The table below lists the net spin moment per atom and band gap on the k-point mesh of 11 crystals that contain lithium, as calculated with r2SCAN in VASP. The crystal structures had been relaxed beforehand with another method, PBE+U. Gaps under 0.1 eV are given as zero. Note the difference in kind: the mean atomic mass comes from the formula, not from the calculations.

| crystal | net moment per atom (μB) | mean atomic mass (u) | gap on the k-point mesh (eV) |
|---|---|---|---|
| Cs2Li3MnO4 (Ibam) | 0.00 | 40.6 | 1.5 |
| Cs2LiMn3F12 (R-3m) | 0.22 | 37.0 | 0.8 |
| LiCrSbO4 (P4_322) | 0.00 | 35.0 | 0.4 |
| LiCdNiF6 (P-31c) | 0.00 | 32.4 | 0.9 |
| LiZrVO4 (Imma) | 0.00 | 30.4 | 0.4 |
| Li3NbFe4O8 (C2/m) | 0.00 | 29.1 | 0.6 |
| Na2LiCr4O8 (Pmmn) | 0.73 | 25.9 | 0.0 |
| Li2FeCuO3 (P4_2/mnm) | 0.59 | 25.9 | 0.0 |
| LiScCoF6 (P4_2nm) | 0.33 | 25.0 | 2.0 |
| Li2CrNiO4 (Imma) | 0.50 | 23.6 | 0.0 |
| NaLiNiF4 (P4_122) | 0.29 | 23.5 | 3.3 |

By and large, the net spin moment per atom falls as the mean atomic mass rises in this table, so that a higher mean atomic mass usually means a smaller net spin moment per atom. An exception is Na2LiCr4O8: its mean atomic mass is higher than that of NaLiNiF4 (25.9 u against 23.5 u), yet its net spin moment per atom is larger (0.73 μB against 0.29 μB).